Below are 8 crystals that contain zinc with their volume per atom and elastic constant C12. All values were calculated with PET-OMat-S using UPET.

| crystal | structure | volume per atom (Å³) | C12 (GPa) |
|---|---|---|---|
| ZnCo | CsCl type | 11.95 | 142 |
| ZnO | wurtzite | 12.41 | 97 |
| ZnTlPt2 | P4/mmm | 17.24 | 88 |
| Zn2CdNi | P4/mmm | 15.30 | 70 |
| ScZnSi | P-6m2 | 16.95 | 64 |
| ZnCdC2S6 | R-3 | 19.23 | 48 |
| ZnCd7Se8 | P3m1 | 29.12 | 37 |
| ZnHgTeSe | R3m | 30.14 | 28 |

The tendency is clear but not strict: a larger volume per atom usually means a lower elastic constant C12. An exception: ZnTlPt2, with volume per atom 17.24 Å³, has an elastic constant C12 of 88 GPa, while Zn2CdNi, with volume per atom 15.30 Å³, has 70 GPa. So ZnTlPt2 has the larger volume per atom, but its elastic constant C12 is higher. Of all entries, ZnHgTeSe has the largest volume per atom, at 30.14 Å³, and ZnCo the smallest, at 11.95 Å³.